We calculated the surface energy and band gap of 14 films that contain oxygen. The method was LDA, and the program was the unnamed code.

| crystal | crystal structure | film | surface energy (J/m²) | band gap (eV) |
|---|---|---|---|---|
| Co3Pd2PtO6(100) | C2/m | 12.7 Å | 2.473 | 0.00 |
| Ti2O3(0001) | R-3c | 11.5 Å | 2.103 | 0.00 |
| SiGeN2O(100) | P2_1 | 14.3 Å | 1.917 | 3.13 |
| TiAlO3(11-20) | R3c | 9.8 Å | 1.800 | 0.00 |
| Li2SiO3(110) | Cmc2_1 | 4.6 Å | 1.798 | 4.11 |
| TiO2(001) | rutile | 11.7 Å | 1.564 | 2.33 |
| CdO(10-10) | wurtzite | 9.3 Å | 0.953 | 0.31 |
| LaYO3(001) | C2/m | 17.2 Å | 0.928 | 3.58 |
| CeO2(100) | I4_1/amd | 6.4 Å | 0.835 | 1.68 |
| Li2FeNiO4(100) | I-4m2 | 5.9 Å | 0.826 | 0.00 |
| YBiTeO2(100) | I4mm | 3.9 Å | 0.790 | 1.59 |
| Ag2O(111) | Pn-3m | 10.7 Å | 0.739 | 0.44 |
| CaMoO4(001) | I4_1/a | 8.3 Å | 0.654 | 3.36 |
| Ba2IrO4(001) | I4/mmm | 19.6 Å | 0.562 | 0.00 |

Surface energy and band gap show no clear relation in this table. CeO2(100) and Li2FeNiO4(100) are almost equal in surface energy. They are far apart in band gap: 1.68 eV against 0.00 eV. Their values of surface energy are 0.835 J/m² and 0.826 J/m².